**Elemental crystals compared by elastic constant C12 and Fermi velocity**

Given: the elastic constant C12 and Fermi velocity of 7 elemental crystals, as calculated with PBE+D3(BJ) in CP2K 2026.2.

```json
[
  {"crystal": "Sn", "structure": "I4/mmm", "C12 (GPa)": 45, "mean Fermi velocity (×10⁵ m/s)": 15.3},
  {"crystal": "Sn", "structure": "fcc", "C12 (GPa)": 50, "mean Fermi velocity (×10⁵ m/s)": 15.1},
  {"crystal": "Al", "structure": "fcc", "C12 (GPa)": 67, "mean Fermi velocity (×10⁵ m/s)": 14.3},
  {"crystal": "Mg", "structure": "bcc", "C12 (GPa)": 40, "mean Fermi velocity (×10⁵ m/s)": 12.8},
  {"crystal": "Na", "structure": "bcc", "C12 (GPa)": 8, "mean Fermi velocity (×10⁵ m/s)": 11.0},
  {"crystal": "Ca", "structure": "bcc", "C12 (GPa)": 19, "mean Fermi velocity (×10⁵ m/s)": 4.0},
  {"crystal": "Ba", "structure": "bcc", "C12 (GPa)": 8, "mean Fermi velocity (×10⁵ m/s)": 3.5}
]
```

Crystals with a higher Fermi velocity mostly have a higher elastic constant C12. The tendency does not hold for Sn (I4/mmm) against Al. With a Fermi velocity of 15.3 ×10⁵ m/s against 14.3 ×10⁵ m/s, Sn (I4/mmm) still has an elastic constant C12 of 45 GPa, which is lower than the 67 GPa of Al.